This page collects calculated maximum gap near the Fermi level and defect formation energy for 6 point defects in crystals that contain hydrogen. The calculations used PBEsol as implemented in ABINIT 10.8.3.

```
crystal  crystal structure                                                                        defect  max. gap near the Fermi level (eV)  defect formation energy (eV)
AlH3                  Pnnm                                     H vacancy (site 2 of 4), cell of 47 atoms                                1.67                           1.4
CsRbH2                Cmmm  Cs-on-Rb antisite, +1.2% biaxial strain in the (110) plane, cell of 32 atoms                                2.32                          −0.1
LiH2N                  I-4                                   Li vacancy (13-fold site), cell of 31 atoms                                2.65                           3.5
NaHO                P2_1/m                                                   O vacancy, cell of 23 atoms                                3.42                           3.6
PH4F                P6_3mc                                     H vacancy (next to 1 F), cell of 35 atoms                                3.59                           2.0
KHF2                I4/mcm                                                   K vacancy, cell of 31 atoms                                7.32                           6.8
```

The K vacancy in KHF2 has the highest defect formation energy, at 6.8 eV. The Cs-on-Rb antisite in CsRbH2 has the lowest, at −0.1 eV. The defect formation energy and the maximum gap near the Fermi level tend to rise together: where the defect formation energy is higher, the maximum gap near the Fermi level is usually larger. The tendency does not hold for the H vacancy in AlH3 and the Cs-on-Rb antisite in CsRbH2. With a defect formation energy of 1.4 eV against −0.1 eV, the H vacancy in AlH3 still has a maximum gap near the Fermi level of 1.67 eV, which is smaller than the 2.32 eV of the Cs-on-Rb antisite in CsRbH2.